For 10 point defects in crystals that contain sulfur, distance to the site's neighbours and change in volume per atom were computed using PBE+D3(BJ) in Quantum ESPRESSO 7.5, and the results are collected below.

```json
[
  {"crystal": "Sb2SeSI2", "crystal structure": "P2_1/m", "defect": "25% Pb", "mean distance to neighbours (Å)": 3.1145, "change in volume (%)": 2.26},
  {"crystal": "In4Se3S", "crystal structure": "P3m1", "defect": "Br-doped, cell of 32 atoms", "mean distance to neighbours (Å)": 2.8842, "change in volume (%)": 1.58},
  {"crystal": "In4Te2SeS", "crystal structure": "P3m1", "defect": "Br-doped, cell of 32 atoms", "mean distance to neighbours (Å)": 2.8693, "change in volume (%)": 1.50},
  {"crystal": "BeGeS3", "crystal structure": "R3m", "defect": "B-doped, cell of 35 atoms", "mean distance to neighbours (Å)": 2.6380, "change in volume (%)": 0.51},
  {"crystal": "Al2SeS", "crystal structure": "P-6m2", "defect": "Br-doped, cell of 32 atoms", "mean distance to neighbours (Å)": 2.6368, "change in volume (%)": -0.34},
  {"crystal": "BiSBr", "crystal structure": "Pnma", "defect": "12.5% Pb", "mean distance to neighbours (Å)": 2.9052, "change in volume (%)": -0.38},
  {"crystal": "BiSbTe2S", "crystal structure": "R3m", "defect": "P-doped, cell of 35 atoms", "mean distance to neighbours (Å)": 2.8781, "change in volume (%)": -0.76},
  {"crystal": "GaInS2", "crystal structure": "P-6m2", "defect": "Mg-doped, cell of 32 atoms", "mean distance to neighbours (Å)": 2.5200, "change in volume (%)": -1.18},
  {"crystal": "Cd6TeS5", "crystal structure": "P3m1", "defect": "16.7% Li", "mean distance to neighbours (Å)": 2.4592, "change in volume (%)": -3.23},
  {"crystal": "SnS2", "crystal structure": "CdI2 type", "defect": "11.1% Al, −2.4% biaxial strain in the (0001) plane", "mean distance to neighbours (Å)": 2.4360, "change in volume (%)": -4.03}
]
```

Of all entries, Sb2SeSI2 with 25% Pb has the largest change in volume per atom (2.26 %) and SnS2 with 11.1% Al the smallest (-4.03 %). Crystals with a larger distance to the site's neighbours mostly have a larger change in volume per atom as well, though not in every case. Not every pair fits. BiSBr with 12.5% Pb has 2.9052 Å for the distance to the site's neighbours and Br-doped In4Te2SeS has 2.8693 Å, but the change in volume per atom of BiSBr with 12.5% Pb (-0.38 %) is smaller than that of Br-doped In4Te2SeS (1.50 %). The 4 crystals that contain selenium have a mean change in volume per atom of 1.25 %. The others average -1.51 %.